## Values of transverse speed of sound, Young's modulus and maximum zone-centre phonon frequency without LO shift calculated for crystals that contain gold

The transverse speed of sound, Young's modulus and maximum zone-centre phonon frequency without LO shift reported here for 11 crystals that contain gold are calculated values. They were obtained with UPET, using PET-OMAD-S.

| crystal | structure | transverse speed of sound (km/s) | Young's modulus (GPa) | max. phonon at Γ, no LO shift (cm⁻¹) |
|---|---|---|---|---|
| In7Au4Sb | P-43m | 1.1 | 37 | 147.3 |
| Au2SnBi | P-6m2 | 1.3 | 55 | 153.2 |
| In7CuAu4 | P-43m | 1.0 | 28 | 161.8 |
| AuPt | WC type | 1.5 | 131 | 163.7 |
| Ag3Au | Cu3Au type | 1.8 | 112 | 168.9 |
| InAg3Au | R3m | 1.6 | 83 | 172.4 |
| ZrHfAu4 | C2/m | 1.5 | 107 | 183.2 |
| AgAuPt2 | C2/m | 1.6 | 138 | 194.9 |
| TiInAu | half-Heusler | 2.3 | 137 | 200.9 |
| Cu2AgAu | P4/mmm | 1.8 | 110 | 207.2 |
| Cu5AuSn2 | Amm2 | 1.7 | 87 | 209.2 |

Where the maximum zone-centre phonon frequency without LO shift is higher, the transverse speed of sound is mostly higher too. This trend is not followed by AgAuPt2 and Ag3Au. For AgAuPt2, the maximum zone-centre phonon frequency without LO shift is 194.9 cm⁻¹ and the transverse speed of sound is 1.6 km/s, while for Ag3Au they are 168.9 cm⁻¹ and 1.8 km/s. Thus the maximum zone-centre phonon frequency without LO shift of AgAuPt2 is higher, but its transverse speed of sound is lower. The highest maximum zone-centre phonon frequency without LO shift in the table is found for Cu5AuSn2, at 209.2 cm⁻¹, and the lowest for In7Au4Sb, at 147.3 cm⁻¹.